For 16 films that contain oxygen, the table reports the mean nearest-neighbour distance, ionisation energy and band gap. These are calculated values: VASP was used with PBEsol throughout.

| crystal | crystal structure | film | mean nearest-neighbour distance (Å) | ionisation energy (eV) | band gap (eV) |
|---|---|---|---|---|---|
| LiInSi2O6(001) | C2/c | 7.6 Å | 1.6934 | 6.084 | 1.6 |
| Al2O3(0001) | R-3c | 6.5 Å | 1.7827 | 7.028 | 5.1 |
| Al3InO6(100) | – | 12 Å, In at the surface | 1.8040 | 6.583 | 3.1 |
| AlCoO3(0001) | R-3 | 8.6 Å | 1.8252 | 6.751 | 1.2 |
| HfTiO4(100) | P-42_1m | 4.7 Å | 1.8549 | 7.810 | 3.7 |
| BaO2(001) | I4/mmm | 13.7 Å | 1.8744 | 4.408 | 2.1 |
| ScAlMgO4(11-20) | R3m | 8.1 Å | 1.8986 | 5.681 | 3.7 |
| PbSbAsO6(11-20) | P312 | 10.3 Å | 1.9124 | 7.185 | 2.5 |
| Li3AlGa2O6(010) | C2/m | 8.6 Å | 1.9337 | 5.831 | 2.7 |
| MgCd2O3(11-20) | P3m1 | 3.4 Å | 1.9684 | 5.682 | 1.8 |
| BaTa2O6(100) | Pbam | 9.1 Å | 1.9983 | 5.861 | 2.7 |
| HfO2(001) | rutile | 11.2 Å | 2.0011 | 5.490 | 3.5 |
| ZrO2(001) | I4_1/amd | 10.7 Å | 2.0673 | 5.987 | 3.2 |
| Mg3Zn2O5(010) | Immm | 4.2 Å | 2.1057 | 5.218 | 2.4 |
| Bi2O3(0001) | R-3c | 9.2 Å | 2.1907 | 4.015 | 2.0 |
| KScO2(11-20) | R-3m | 8.0 Å | 2.1984 | 3.687 | 2.5 |

As a general tendency, the ionisation energy is lower where the mean nearest-neighbour distance is larger. ZrO2(001) and BaO2(001) go against this tendency. The mean nearest-neighbour distance of ZrO2(001) (2.0673 Å) is larger than that of BaO2(001) (1.8744 Å), yet its ionisation energy (5.987 eV) is higher than the ionisation energy of BaO2(001) (4.408 eV). A further exception is HfTiO4(100) compared with LiInSi2O6(001): HfTiO4(100) has the larger mean nearest-neighbour distance (1.8549 Å against 1.6934 Å), yet its ionisation energy of 7.810 eV is higher than the 6.084 eV found for LiInSi2O6(001).